For 10 point defects in crystals that contain oxygen, the change in volume per atom, maximum gap near the Fermi level and distance to the site's neighbours listed here come from calculations with r2SCAN, carried out in the unnamed code.

| crystal | crystal structure | defect | change in volume (%) | max. gap near the Fermi level (eV) | mean distance to neighbours (Å) |
|---|---|---|---|---|---|
| Li2O | antifluorite | 6.25% Cd | 12.6 | 3.2 | 2.25 |
| GeO2 | P4_12_12 | Nb-doped, cell of 24 atoms | 7.0 | 4.3 | 1.87 |
| CaGe2O5 | P-1 | In-doped, cell of 32 atoms | 4.5 | 3.3 | 2.12 |
| Si3GeO8 | P2/m | In-doped, cell of 48 atoms | 3.8 | 4.5 | 2.05 |
| In2O3 | Pbcn | F-doped, cell of 40 atoms | 1.5 | 1.4 | 2.34 |
| NbAlO4 | C2/m | 16.7% Ga | 1.0 | 4.0 | 1.97 |
| MgZnO2 | P-4m2 | 10% Ga | 0.8 | 2.4 | 1.88 |
| TiO2 | I4_1/amd | 5% H | 0.1 | 2.7 | 2.05 |
| WO3 | P6/mmm | 16.7% Pt | −0.2 | 0.7 | 1.92 |
| SnO2 | rutile | 25% Pd | −2.9 | 0.5 | 2.01 |

At one end of the range stands In-doped Si3GeO8, whose maximum gap near the Fermi level of 4.5 eV is the largest here. At the other end is SnO2 with 25% Pd, with 0.5 eV. Broadly speaking, a larger maximum gap near the Fermi level goes hand in hand with a larger change in volume per atom in this table. The comparison between In-doped Si3GeO8 and Li2O with 6.25% Cd breaks the pattern. The maximum gap near the Fermi level is 4.5 eV for In-doped Si3GeO8 and 3.2 eV for Li2O with 6.25% Cd, but the change in volume per atom of In-doped Si3GeO8, 3.8 %, is smaller than the 12.6 % found for Li2O with 6.25% Cd. Averaged over the 3 crystals that contain germanium, the maximum gap near the Fermi level comes to 4.0 eV. The remaining crystals average 2.1 eV.